Crystals that contain gold: mean nearest-neighbour distance, effective electron mass, effective hole mass and band gap

Here are mean nearest-neighbour distance, effective electron mass, effective hole mass and band gap for 14 crystals that contain gold. None of these are measured. They were calculated with r2SCAN+D3(BJ) in VASP.

| crystal | structure | mean nearest-neighbour distance (Å) | electron mass (mₑ) | hole mass (mₑ) | band gap (eV) |
|---|---|---|---|---|---|
| AlAuSe2 | I-42d | 2.44 | 0.10 | 0.29 | 0.7 |
| AuSbP2Se6 | C2 | 2.28 | 0.72 | 0.81 | 1.3 |
| Cs2AgAuO2 | C2/m | 2.35 | 0.92 | 0.59 | 1.6 |
| Ba2AuP | Heusler | 3.39 | 0.17 | 0.26 | 0.9 |
| LiLa4AuO8 | Cmmm | 2.23 | 1.32 | 4.51 | 2.1 |
| LiAuCl2 | R-3m | 2.60 | 0.39 | 0.89 | 1.2 |
| Au2C2SN2O | Pm | 1.45 | 0.92 | 0.92 | 1.9 |
| Ca2AuP | Heusler | 3.06 | 0.16 | 0.10 | 0.6 |
| AlAuS2 | I-42d | 2.31 | 0.20 | 0.77 | 1.3 |
| AuBr | I4_1/amd | 2.42 | 0.20 | 0.48 | 2.1 |
| Cs2AgAuO2 | Amm2 | 2.35 | 0.95 | 0.61 | 1.6 |
| AuHO | Aem2 | 1.34 | 0.72 | 0.40 | 0.5 |
| AuBr | P4_2/ncm | 2.47 | 0.71 | 0.70 | 1.9 |
| Sr2AuP | Heusler | 3.23 | 0.16 | 0.18 | 0.8 |

The largest effective hole mass in the table belongs to LiLa4AuO8. The smallest belongs to Ca2AuP. Crystals with a larger effective hole mass mostly have a larger effective electron mass as well. Compare LiAuCl2 with Cs2AgAuO2 (C2/m). LiAuCl2 has the larger effective hole mass: 0.89 mₑ against 0.59 mₑ. Its effective electron mass is smaller, though: 0.39 mₑ against 0.92 mₑ.